**A table of minimum direct gaps for crystals that contain sulfur**

This table brings together 9 crystals that contain sulfur and their minimum direct gaps. The numbers come from GLLB-SC calculations run in GPAW. For the geometry, we relied on structures that had already been relaxed with PBEsol. The mean atomic mass is included for reference and follows from the formula alone.

```
crystal         structure  minimum direct gap (eV)  mean atomic mass (u)
Mg2Cd4Te3S3          P3m1                      1.1                 81.44
ZnGa2S4               I-4                      4.0                 47.58
Mg2SeS              P-4m2                      5.4                 39.91
Cd3TeSeS               Cm                      1.3                 95.98
Zn3SeS2              Imm2                      3.1                 56.54
ZnHgS2                R3m                      1.3                 82.52
ZrS2               P2_1/c                      1.8                 51.78
Li2S         antifluorite                      7.0                 15.31
Si2CSO                 Cc                      4.8                 23.25
```

The minimum direct gap ranges from 1.1 eV for Mg2Cd4Te3S3 up to 7.0 eV for Li2S. As a rule of thumb, the minimum direct gap tends to be smaller where the mean atomic mass is higher. There are exceptions. Cd3TeSeS goes against this: its mean atomic mass is higher than that of Mg2Cd4Te3S3 (95.98 u against 81.44 u), yet its minimum direct gap is larger (1.3 eV against 1.1 eV).